Maximum atomic spin moments of crystals with the Heusler structure

The following 12 crystals with the Heusler structure are listed with their maximum atomic spin moments, as calculated with LDA in the program GPAW. Unlike the other columns, the mean atomic mass is not calculated but taken from the formula of each crystal.

| crystal | mean atomic mass (u) | max. spin moment of an atom (μB) |
|---|---|---|
| NbCo2Pt | 101.5 | 0.08 |
| TaRuGe2 | 106.8 | 0.26 |
| Co2ReSi | 83.0 | 0.34 |
| TiGaFe2 | 57.3 | 0.47 |
| GaCo2Re | 93.4 | 0.80 |
| TiCo2Sn | 71.1 | 0.82 |
| MnGa2Co | 63.3 | 1.23 |
| CrGaCo2 | 59.9 | 1.42 |
| VRuGe2 | 74.3 | 1.72 |
| MnCrGa2 | 61.6 | 2.00 |
| MnNi2Sb | 73.5 | 3.19 |
| MnAu2Sn | 141.9 | 3.67 |

The maximum atomic spin moment ranges from 0.08 μB for NbCo2Pt to 3.67 μB for MnAu2Sn. No consistent pattern links the mean atomic mass to the maximum atomic spin moment in these data.